## Point defects in crystals that contain zinc, calculated substitution energy, distance to the site's neighbours and change in volume per atom

Below are substitution energy, distance to the site's neighbours and change in volume per atom of 13 point defects in crystals that contain zinc. All values were calculated with MACE-MPA-0 in MACE 0.3.16.

| crystal | crystal structure | defect | substitution energy (eV) | mean distance to neighbours (Å) | change in volume (%) |
|---|---|---|---|---|---|
| Mg2Zn3O5 | R3m | Ag-doped, cell of 30 atoms | 3.27 | 2.2525 | 1.99 |
| Mg3ZnO4 | Pm-3m | Ag-doped, cell of 32 atoms | 3.00 | 2.2864 | 1.91 |
| MgZnCd2Te4 | Amm2 | Sb-doped, cell of 32 atoms | 1.22 | 2.7563 | 0.34 |
| ZnAl2O4 | spinel | In-doped, cell of 28 atoms | 1.46 | 2.0453 | 1.56 |
| Zn3Ag3Sn2 | Pmm2 | Al-doped, cell of 32 atoms | -0.23 | 2.8890 | -1.81 |
| Zn2CdHgS4 | P3m1 | Mn-doped, cell of 32 atoms | 0.30 | 2.4340 | 0.43 |
| MgZnSi2O6 | R3 | In-doped, cell of 40 atoms | 4.86 | 2.1302 | 4.51 |
| ZnCuSe2 | R3m | Ga-doped, cell of 28 atoms | -1.62 | 2.4824 | 1.46 |
| Zn5TeSe2S2 | Imm2 | P-doped, cell of 30 atoms | 1.22 | 2.3142 | -0.58 |
| ZnHgS2 | P3m1 | Li-doped, cell of 36 atoms | -1.80 | 2.3916 | -1.44 |
| ZnCd3Te2S2 | Cmm2 | Au-doped, cell of 32 atoms | 1.39 | 2.7797 | 1.28 |
| ZnSnSb2 | I-42d | In-doped, cell of 32 atoms | -0.08 | 2.8444 | 0.08 |
| Zn3Pt3Ge2 | Pm | Al-doped, cell of 32 atoms | -0.87 | 2.5971 | 0.05 |

The substitution energy of In-doped MgZnSi2O6, 4.86 eV, is the highest in the table. That of Li-doped ZnHgS2, -1.80 eV, is the lowest. Crystals with a larger change in volume per atom mostly have a higher substitution energy, with some exceptions. Ga-doped ZnCuSe2 and P-doped Zn5TeSe2S2 go against this: Ga-doped ZnCuSe2 has the larger change in volume per atom (1.46 % against -0.58 %) but the lower substitution energy (-1.62 eV against 1.22 eV). Mean substitution energy: 3.15 eV for the 4 crystals that contain oxygen, -0.05 eV for the others.